## Calculated longitudinal speed of sound and elastic constant C44 for crystals of three elements

We use UPET 0.3.1 to calculate, with PET-OMat-S, the longitudinal speed of sound and elastic constant C44 of 20 crystals of three elements. The table collects the results.

| crystal | longitudinal speed of sound (km/s) | C44 (GPa) |
|---|---|---|
| TiCrC2 (R-3m) | 9.05 | 184.3 |
| SrTiO3 (cubic perovskite) | 7.92 | 107.8 |
| Ti2Mo2C3 (R3m) | 7.08 | 56.6 |
| La2V2O7 (Fd-3m) | 6.69 | 64.6 |
| Co4Ni3Cu (P-4m2) | 5.72 | 128.9 |
| Co2RhRu (P4/mmm) | 5.53 | 176.5 |
| Al2TlP3 (I-4m2) | 5.30 | 50.0 |
| YAlAs2 (P4/mmm) | 5.08 | 21.4 |
| ZrWSi (P3m1) | 4.70 | 80.8 |
| Ga4SbN3 (P6_3mc) | 4.63 | 49.6 |
| AlCu2Ag (P-6m2) | 4.59 | 37.1 |
| NiPt2Re (P4/mmm) | 4.58 | 92.5 |
| Ga3InAs4 (P3m1) | 4.39 | 27.8 |
| YMnGa (P4/nmm) | 4.17 | 31.7 |
| TiAgPt2 (P4/mmm) | 4.10 | 55.7 |
| CdNiS2 (R3m) | 4.09 | 4.7 |
| In2TeN (R-3m) | 3.71 | 18.9 |
| CoCuSn4 (P4/mmm) | 3.47 | 19.4 |
| Li2LaPb (Heusler) | 3.25 | 21.4 |
| K4PbP2 (R-3m) | 3.10 | 7.7 |

The elastic constant C44 and the longitudinal speed of sound mostly go up together in this table. TiAgPt2 and YAlAs2 break the tendency. The elastic constant C44 is higher for TiAgPt2 (55.7 GPa, against 21.4 GPa), while the longitudinal speed of sound is lower for TiAgPt2 (4.10 km/s, against 5.08 km/s). TiCrC2 has the highest elastic constant C44 in the table, 184.3 GPa, and CdNiS2 has the lowest elastic constant C44, 4.7 GPa. The mean elastic constant C44 comes to 108.3 GPa for the 3 crystals that contain cobalt, against 53.7 GPa for the rest. The elastic constant C44 hardly separates Ti2Mo2C3 (56.6 GPa) from TiAgPt2 (55.7 GPa), but the longitudinal speed of sound does, with 7.08 km/s against 4.10 km/s.